**The densities of states near the Fermi level of crystals that contain nickel from calculation**

The following table reports calculated values of the densities of states near the Fermi level for 10 crystals that contain nickel, obtained at the PBE level in FLEUR. Structural relaxation preceded the calculations and was performed with PBEsol. Only the mean atomic mass is independent of the calculations, being determined by the formula alone.

| crystal | structure | DOS within 0.2 eV of the Fermi level (states/eV per atom) | mean atomic mass (u) |
|---|---|---|---|
| CoNi2Si6 | I4/mmm | 0.16 | 38 |
| LuNiBC | P4/nmm | 0.19 | 64 |
| Ni4Si3Ge | R3 | 0.35 | 49 |
| NiRu | Pmm2 | 1.25 | 80 |
| Ni3S2 | R32 | 0.39 | 48 |
| Ni6Si2B | P-62m | 0.44 | 47 |
| Al3Ni2Cu | Cmmm | 0.27 | 44 |
| CoNi3Si4 | R3 | 0.27 | 43 |
| FeCoNi2 | Pmm2 | 0.70 | 58 |
| MnFeNiPt | Pmmm | 1.09 | 91 |

The density of states near the Fermi level spans the range from 0.16 states/eV per atom for CoNi2Si6 to 1.25 states/eV per atom for NiRu. On the whole, the density of states near the Fermi level and the mean atomic mass rise together: where the density of states near the Fermi level is higher, the mean atomic mass is usually higher too. A counterexample is provided by Ni6Si2B, whose density of states near the Fermi level is higher than that of LuNiBC (0.44 states/eV per atom against 0.19 states/eV per atom) while its mean atomic mass is lower (47 u against 64 u). For the 4 crystals that contain silicon, the mean density of states near the Fermi level comes to 0.30 states/eV per atom, and for the remaining crystals to 0.65 states/eV per atom.